Here 19 point defects in crystals that contain selenium are set side by side by their change in volume per atom and density of states near the Fermi level. Every value was computed with rVV10 using the unnamed plane-wave code.

```
crystal      crystal structure                                             defect  change in volume (%)  DOS within 0.4 eV of the Fermi level (states/eV per atom)
TiPt2SnSe8                P3m1                         Ga-doped, cell of 48 atoms                 -1.63                                                       0.33
PdSe2                     Pa-3                          P-doped, cell of 24 atoms                 -1.32                                                       0.57
ReW3SeS7                  P3m1                          F-doped, cell of 36 atoms                 -1.23                                                       0.33
Hf3WSe8                   Pmm2                          P-doped, cell of 24 atoms                 -0.92                                                       0.43
Bi3Se4                    R-3m                          S-doped, cell of 28 atoms                 -0.72                                                       0.40
Sb8Se3                    R-3m                          S-doped, cell of 33 atoms                 -0.56                                                       0.18
TaSe2                    P-6m2                          S-doped, cell of 36 atoms                 -0.46                                                       0.69
Hf3TaTeSe7                P3m1                         Re-doped, cell of 48 atoms                 -0.27                                                       0.22
ZrSe3                   P2_1/m                                           8.33% Bi                 -0.15                                                       0.33
NbSn2Se3S3                P3m1                         As-doped, cell of 36 atoms                 -0.15                                                       0.27
NbW3Se8                  P-6m2                         As-doped, cell of 36 atoms                 -0.10                                                       0.38
NbWSe3S                   Pmm2                         Ta-doped, cell of 24 atoms                  0.00                                                       0.43
Hf2TeSeS2                 P3m1                         Lu-doped, cell of 24 atoms                  0.18                                                       0.22
HgSnTeSe                    Pm  12.5% As, −1.6% biaxial strain in the (100) plane                  0.31                                                       0.38
Hf2Te3Se                  P3m1                         As-doped, cell of 24 atoms                  0.94                                                       0.37
Co3Cu3Se2S4               P3m1                                           16.7% Cl                  1.01                                                       0.76
AuSe                      C2/m                         Br-doped, cell of 24 atoms                  1.14                                                       0.22
Ti4Te3Se3S2               P3m1                                           6.25% Sb                  1.94                                                       0.64
PtSe2                CdI2 type                         Zr-doped, cell of 27 atoms                  4.69                                                       0.27
```

At one end of the range stands Co3Cu3Se2S4 with 16.7% Cl, whose density of states near the Fermi level of 0.76 states/eV per atom is the highest here. At the other end is S-doped Sb8Se3, with 0.18 states/eV per atom. The density of states near the Fermi level and the change in volume per atom show no clear connection in this table.